Maximum atomic spin moment and density of states near the Fermi level for crystals that contain oxygen

The following table gives maximum atomic spin moment and density of states near the Fermi level for 13 crystals that contain oxygen. These are calculated values, obtained with SIESTA at the WC level. All structures were first relaxed at the PBE level. The mean atomic mass is derived from the formula, not from the calculations.

```
crystal    structure  max. spin moment of an atom (μB)  mean atomic mass (u)  DOS within 0.2 eV of the Fermi level (states/eV per atom)
Mg2CuO3         Immm                              0.46                  26.7                                                       0.53
LaNiO3          R-3c                              0.35                  49.1                                                       0.38
KLaV2O6       P4/mmm                              0.80                  37.6                                                       0.31
VO2           rutile                              1.04                  27.6                                                       0.50
LaCoPO        P4/nmm                              0.53                  61.2                                                       0.33
KLaCr2O6      P4/mmm                              1.90                  37.8                                                       0.48
LaFeSO2       P4/mmm                              2.86                  51.8                                                       0.53
CrHg2O4       I4/mmm                              1.00                  73.9                                                       0.31
LaCoO3          R-3c                              1.30                  49.2                                                       0.81
LaFeO3          R-3c                              2.96                  48.6                                                       0.52
Fe2O3           R-3c                              0.99                  31.9                                                       0.88
NaRu2BiO6         R3                              1.25                  53.0                                                       0.53
TiRuO4          Cmmm                              0.78                  35.5                                                       0.58
```

- The maximum atomic spin moment ranges from 0.35 μB for LaNiO3 to 2.96 μB for LaFeO3.
- Comparing maximum atomic spin moment with mean atomic mass across the table shows no obvious pattern.
- CrHg2O4 and Fe2O3 have nearly the same maximum atomic spin moment (1.00 μB and 0.99 μB) but clearly different mean atomic masses (73.9 u and 31.9 u).